Each row is one of 8 crystals of space group P4_2/mmc. The maximum zone-centre phonon frequency without LO shift and density come from calculations with r2SCAN. The program was the unnamed code.

\begin{tabular}{lrr}
\hline
crystal & max. phonon at Γ, no LO shift (cm⁻¹) & density (g/cm³) \\
\hline
TaW3 & 248.8 & 18.33 \\
PtSe & 286.0 & 10.51 \\
PdO & 606.4 & 8.13 \\
LiPbN & 750.0 & 7.48 \\
NiSe & 313.2 & 6.17 \\
LiPbAs & 530.1 & 5.70 \\
CuSe & 244.6 & 5.66 \\
LiCuS & 482.8 & 3.97 \\
\hline
\end{tabular}

Sorting by density does not sort by maximum zone-centre phonon frequency without LO shift. In this set they seem unrelated. LiPbAs and CuSe have almost the same density: 5.70 g/cm³ and 5.66 g/cm³. Their maximum zone-centre phonon frequency without LO shift differs clearly, 530.1 cm⁻¹ against 244.6 cm⁻¹. Take the averages. The 3 crystals that contain lithium come to 5.72 g/cm³ in density, and the rest to 9.76 g/cm³.